### Films with (001) faces, with work function and mean nearest-neighbour distance

Calculated work function and mean nearest-neighbour distance are tabulated for 11 films with (001) faces. Calculations were done with PBEsol in the unnamed code.

| crystal | crystal structure | film | work function (eV) | mean nearest-neighbour distance (Å) |
|---|---|---|---|---|
| Th3Ti2N5(001) | – | 13 Å, Ti at the surface | 3.596 | 2.188 |
| Fe3Co2(001) | I4/mmm | 7.0 Å | 4.092 | 2.400 |
| ThN(001) | – | 13 Å, Th at the surface | 1.778 | 2.494 |
| YMnS2(001) | – | 11 Å, Mn at the surface | 4.317 | 2.508 |
| Sc3Ti2As5(001) | – | 14 Å, Ti at the surface | 4.137 | 2.580 |
| LuYS2(001) | – | 11 Å, Lu at the surface | 2.538 | 2.642 |
| ScAs(001) | rock salt | 13.5 Å | 4.360 | 2.671 |
| YS(001) | – | 11 Å, Y at the surface | 2.457 | 2.689 |
| Y2Sc3As5(001) | – | 14 Å, Y at the surface | 3.977 | 2.700 |
| Hf4Ti2Ta9(001) | – | 9 Å, Ti at the surface | 3.641 | 2.701 |
| Hf2Ta3(001) | C2/m | 5.8 Å | 3.478 | 2.717 |

Of all entries, ScAs(001) has the largest work function (4.360 eV) and ThN(001) the smallest (1.778 eV). The work function and the mean nearest-neighbour distance appear unrelated here. With almost equal work function, 3.596 eV for Th3Ti2N5(001) and 3.641 eV for Hf4Ti2Ta9(001), the two still differ clearly in mean nearest-neighbour distance (2.188 Å and 2.701 Å). Averaged over the 3 crystals that contain scandium, the work function is 4.158 eV. Over the remaining crystals it is 3.237 eV.